# Computed lattice parameter c and density of states near the Fermi level of crystals with the hcp structure

For 11 crystals with the hcp structure, the table gives the lattice parameter c and density of states near the Fermi level that GPAW yields at the WC level.

| crystal | c (Å) | DOS within 0.2 eV of the Fermi level (states/eV per atom) |
|---|---|---|
| Ni | 4.03 | 2.0 |
| Cu | 4.14 | 0.3 |
| Re | 4.45 | 0.9 |
| V | 4.64 | 1.7 |
| Al | 4.70 | 0.4 |
| Ag | 4.71 | 0.3 |
| Hf | 5.01 | 0.8 |
| Li | 5.03 | 0.5 |
| Nb | 5.18 | 1.4 |
| Lu | 5.35 | 1.6 |
| Sn | 5.54 | 0.5 |

Despite a similar lattice parameter c, 4.64 Å for V and 4.70 Å for Al, the two differ clearly in the density of states near the Fermi level: 1.7 states/eV per atom against 0.4 states/eV per atom. In this table, the lattice parameter c and the density of states near the Fermi level show no clear relation.